**Results for bromine vacancies: gap between filled and empty levels, outward shift of the neighbours and defect formation energy**

The table lists the calculated gap between filled and empty levels, outward shift of the neighbours and defect formation energy of 7 bromine vacancies. All values were obtained with r2SCAN in the unnamed code.

```
crystal	crystal structure	defect	gap between filled and empty levels (eV)	mean outward shift of neighbours (Å)	defect formation energy (eV)
Li6PBrO5	F-43m	Br vacancy, cell of 51 atoms	1.030	0.0	4.69
CsVBr3	P6_3/mmc	Br vacancy, cell of 29 atoms	1.483	0.0	3.73
TiPBr	–	Br vacancy, sheet, cell of 35 atoms	0.000	0.2	2.79
CuAgBr2	P-4m2	Br vacancy, cell of 31 atoms	0.000	-1.0	2.19
LiBr	rock salt	Br vacancy, cell of 53 atoms	0.852	-0.1	4.58
RbAuIBr2	P-1	Br vacancy (4-fold site), cell of 29 atoms	0.000	0.2	1.37
Li6BrClO2	P4/mmm	Br vacancy, cell of 39 atoms	0.737	0.0	4.30
```

In general, a larger gap between filled and empty levels is accompanied by a higher defect formation energy. This trend is not followed by the Br vacancy in CsVBr3 and the Br vacancy in LiBr. For the Br vacancy in CsVBr3, the gap between filled and empty levels is 1.483 eV and the defect formation energy is 3.73 eV, while for the Br vacancy in LiBr they are 0.852 eV and 4.58 eV. Thus the gap between filled and empty levels of the Br vacancy in CsVBr3 is larger, but its defect formation energy is lower. The mean gap between filled and empty levels amounts to 0.873 eV for the 3 crystals that contain lithium and to 0.371 eV for all other crystals in the table.